### Point defects in crystals that contain sulfur and their calculated distance to the site's neighbours and change in volume per atom

The following values are calculated, not measured: distance to the site's neighbours and change in volume per atom for 7 point defects in crystals that contain sulfur, obtained with MACE-MPA-0+D3(BJ) in MACE.

```
crystal    crystal structure                                            defect  mean distance to neighbours (Å)  change in volume (%)
Mo4SeS7                   Pm                                          7.14% As                            2.536                 0.320
InAgS2                Pna2_1                        Br-doped, cell of 32 atoms                            2.864                 1.621
WMoS4                  P-6m2  6.25% As, −3% biaxial strain in the (0001) plane                            2.553                 0.747
Mg3FeS8                  R-3                                           12.5% N                            1.683                −4.945
ZnCd2Te2S               P3m1                        In-doped, cell of 24 atoms                            2.814                 0.911
Ga3InTeS3               P3m1                        Zn-doped, cell of 32 atoms                            2.440                 0.257
In4TeSe2S               P3m1                                            25% As                            2.626                −1.037
```

On the whole, the distance to the site's neighbours follows the change in volume per atom: where the change in volume per atom is larger, the distance to the site's neighbours is usually larger too. Compare Mo4SeS7 with 7.14% As with In4TeSe2S with 25% As. The change in volume per atom is 0.320 % for Mo4SeS7 with 7.14% As and −1.037 % for In4TeSe2S with 25% As, so it is larger for Mo4SeS7 with 7.14% As, yet the distance to the site's neighbours of Mo4SeS7 with 7.14% As, 2.536 Å, is smaller than the 2.626 Å of In4TeSe2S with 25% As. At the upper end of the distance to the site's neighbours values is Br-doped InAgS2 with 2.864 Å. At the lower end is Mg3FeS8 with 12.5% N with 1.683 Å.